For 12 films that contain aluminium, the table gives the ionisation energy, minimum direct gap and electron affinity as calculated with revTPSS in VASP 6.6.1. The calculations use structures previously relaxed with PBEsol.

| crystal | crystal structure | film | ionisation energy (eV) | minimum direct gap (eV) | electron affinity (eV) |
|---|---|---|---|---|---|
| LiAlO2(001) | P4_12_12 | 7.8 Å | 6.30 | 3.96 | 2.34 |
| AlN(10-10) | wurtzite | 10.8 Å | 5.66 | 2.89 | 2.85 |
| Al2GaN3(010) | – | 14 Å, Al at the surface | 5.59 | 2.61 | 3.22 |
| InAlN2(110) | P4/mmm | 4.4 Å | 3.73 | 1.59 | 3.50 |
| TaAlO4(100) | C2/m | 11.6 Å | 7.65 | 4.14 | 3.59 |
| AlInTeC(11-20) | R3m | 7.7 Å | 4.89 | 1.19 | 3.81 |
| AlGaInAs3(11-20) | P3m1 | 8.2 Å | 5.13 | 1.42 | 4.03 |
| Al4Ga3In2N9(010) | – | 14 Å, In at the surface | 4.46 | 0.33 | 4.14 |
| Al2InAs2P(100) | I-4m2 | 8.1 Å | 5.21 | 1.47 | 4.22 |
| AlIn2N3(010) | Imm2 | 10.2 Å | 5.02 | 0.74 | 4.34 |
| AlBP2(11-20) | R3m | 7.0 Å | 5.41 | 1.11 | 4.55 |
| Al2AsP(11-20) | R3m | 13.8 Å | 5.55 | 1.26 | 4.65 |

In general, the electron affinity is smaller for crystals whose minimum direct gap is larger. One exception is Al2AsP(11-20), whose minimum direct gap (1.26 eV) is larger than that of Al4Ga3In2N9(010) (0.33 eV) while its electron affinity (4.65 eV) is larger than that of Al4Ga3In2N9(010) (4.14 eV). The minimum direct gap is largest for TaAlO4(100) (4.14 eV) and smallest for Al4Ga3In2N9(010) (0.33 eV). For the 6 crystals that contain indium, the mean minimum direct gap is 1.12 eV, compared with 2.66 eV for the rest.